### Computed mean nearest-neighbour distance, band gap and formation energy for a set of crystals of space group Cmmm that contain oxygen

The 16 crystals of space group Cmmm that contain oxygen below are listed with their mean nearest-neighbour distance, band gap and formation energy, computed by LAK in VASP. The mean atomic mass is not a calculated result. It follows from the chemical formula.

```
crystal   mean nearest-neighbour distance (Å)  band gap (eV)  formation energy (eV/atom)  mean atomic mass (u)
LuTaO4                                   2.03            3.2                     −3.5227                  70.0
YTaO4                                    2.04            3.2                     −3.5205                  55.6
SnSiO4                                   1.84            3.2                     −2.2682                  35.1
ScTaO4                                   2.01            3.1                     −3.5341                  48.3
LaTaO4                                   2.06            2.9                     −3.3910                  64.0
YNbO4                                    2.04            2.7                     −3.3985                  41.0
HfSiO4                                   1.85            2.7                     −3.2032                  45.1
TaAlO4                                   1.95            2.5                     −3.2364                  45.3
ScSbO4                                   2.00            2.5                     −2.6928                  38.5
ZrSiO4                                   1.85            2.0                     −3.0948                  30.6
TiGeO4                                   1.93            1.8                     −2.6317                  30.7
ScAsO4                                   1.88            1.6                     −2.3942                  30.6
TiSiO4                                   1.83            1.6                     −3.0611                  23.3
Bi4TeSO4                                 2.56            0.7                     −1.0062                 106.0
IrRuO4                                   1.97            0.0                     −1.2264                  59.5
IrRu3O8                                  1.96            0.0                     −1.2998                  52.0
```

Crystals with a larger mean nearest-neighbour distance tend to have a higher mean atomic mass. Counter to this, YNbO4 combines a larger mean nearest-neighbour distance than IrRuO4 (2.04 Å against 1.97 Å) with a lower mean atomic mass (41.0 u against 59.5 u). ScSbO4 and TaAlO4 also depart from the tendency. ScSbO4 has the larger mean nearest-neighbour distance (2.00 Å against 1.95 Å), but its mean atomic mass, 38.5 u, is lower than that of TaAlO4, 45.3 u. The mean nearest-neighbour distance is largest for Bi4TeSO4 and smallest for TiSiO4, at 2.56 Å and 1.83 Å respectively.